# Computed formation energies of crystals of four elements

The table below lists the formation energies of 9 crystals of four elements, calculated with PBEsol in Quantum ESPRESSO. The mean atomic mass column was taken from the formula, not from the calculations.

| crystal | formation energy (eV/atom) | mean atomic mass (u) |
|---|---|---|
| Al2Ga3InP6 (Cm) | -0.4196 | 46.98 |
| Mg3ZnHg2O6 (C2) | -1.6317 | 52.96 |
| SnPbH2O (Pmmn) | -0.2729 | 68.78 |
| GaInHgS4 (I-4) | -0.5284 | 73.34 |
| Ga3In3As5P (P1) | -0.2427 | 79.93 |
| Al2GaInSb4 (R3m) | -0.0943 | 90.69 |
| ZrW3Si4Ge (Cm) | -0.1829 | 91.97 |
| SnPb4Te4Se (R3m) | -0.3865 | 153.69 |
| HfAlTlBi2 (P-4m2) | 0.1514 | 165.56 |

A higher formation energy mostly went together with a higher mean atomic mass. Ga3In3As5P and SnPb4Te4Se went against this trend. Ga3In3As5P had the higher formation energy of the two (-0.2427 eV/atom against -0.3865 eV/atom), yet its mean atomic mass was lower: 79.93 u against 153.69 u. The upper end of the formation energy range was 0.1514 eV/atom, for HfAlTlBi2. The lower end was -1.6317 eV/atom, for Mg3ZnHg2O6.